### Calculated Debye temperature, density, Young's modulus and elastic constant C44 for crystals that contain rhenium

We used the unnamed code with PBEsol to calculate the Debye temperature, density, Young's modulus and elastic constant C44 of 18 crystals that contain rhenium. The table shows what came out.

| crystal | structure | elastic Debye temperature (K) | density (g/cm³) | Young's modulus (GPa) | C44 (GPa) |
|---|---|---|---|---|---|
| Ca2LiReO6 | Fm-3m | 488.1 | 5.5 | 152 | 64.8 |
| Sr2LiReO6 | Fm-3m | 436.0 | 6.5 | 148 | 69.9 |
| NbRe2 | CdI2 type | 377.0 | 16.7 | 348 | 140.4 |
| Ta2Re3 | R-3m | 370.0 | 19.5 | 392 | 151.1 |
| La2ReO5 | P4/n | 369.9 | 7.9 | 150 | 58.4 |
| Ba2LiReO6 | Fm-3m | 369.3 | 7.2 | 126 | 66.7 |
| Pt3Re | I4/mmm | 363.5 | 21.7 | 405 | 196.1 |
| TaRe2 | CdI2 type | 357.9 | 19.8 | 372 | 143.1 |
| ReW3 | P4_2/mmc | 355.1 | 19.6 | 366 | 107.5 |
| Re3W | P4/mmm | 338.1 | 20.7 | 344 | 187.2 |
| CdRe3Ge2 | P6/mmm | 332.1 | 12.8 | 226 | 60.8 |
| GaRe3 | Pm-3n | 324.7 | 18.0 | 272 | 70.8 |
| LiRePb2O6 | Fm-3m | 301.9 | 9.5 | 110 | 54.7 |
| TiRe2 | P6_3/mmc | 297.1 | 14.6 | 199 | 63.1 |
| ReTeS | F-43m | 270.9 | 9.1 | 117 | 51.3 |
| BaReF6 | R-3m | 258.8 | 6.2 | 59 | 19.4 |
| CrReO4 | P-43m | 215.8 | 6.2 | 41 | 20.5 |
| RePbF6 | R-3m | 163.9 | 7.6 | 29 | 16.3 |

The density ranges from 5.5 g/cm³ for Ca2LiReO6 up to 21.7 g/cm³ for Pt3Re. Crystals with a higher density mostly also have a higher Young's modulus. LiRePb2O6 and Ca2LiReO6 depart from this pattern. The density is higher for LiRePb2O6 (9.5 g/cm³) than for Ca2LiReO6 (5.5 g/cm³), yet the Young's modulus of LiRePb2O6, at 110 GPa, is lower than the 152 GPa found for Ca2LiReO6. We split the table into the 6 crystals that contain oxygen and the others. The mean density is 7.1 g/cm³ for the first group and 15.5 g/cm³ for the second.